What follows is a table of outward shift of the neighbours and defect formation energy for 7 point defects in crystals that contain nickel, computed with SevenNet-0 in SevenNet 0.13.0.

\begin{tabular}{lrrrr}
\hline
crystal & crystal structure & defect & mean outward shift of neighbours (Å) & defect formation energy (eV) \\
\hline
CoNi3Si8 & Cmmm & Ni vacancy (site 1 of 2), cell of 23 atoms & -0.08 & 2.04 \\
Ni3PdRu4Si4 & Pm & Ru vacancy (site 1 of 4), cell of 23 atoms & -0.05 & 0.61 \\
YNi5 & P6/mmm & Ni vacancy (8-fold site), cell of 35 atoms & -0.05 & 1.44 \\
Ni2Pd & CdI2 type & Ni-on-Pd antisite, cell of 27 atoms & -0.03 & -0.17 \\
V2CoNiSi2 & P-4m2 & Si-on-Ni antisite, cell of 24 atoms & 0.07 & 0.77 \\
Al4Ni & R-3m & Ni vacancy, cell of 34 atoms & -0.22 & -0.05 \\
NiTe2 & CdI2 type & Te-on-Ni antisite, cell of 27 atoms & 0.35 & 1.90 \\
\hline
\end{tabular}

The defect formation energy is highest for the Ni vacancy in CoNi3Si8 (2.04 eV) and lowest for the Ni-on-Pd antisite in Ni2Pd (−0.17 eV). If you sort the crystals by outward shift of the neighbours, the defect formation energy jumps around without any clear trend.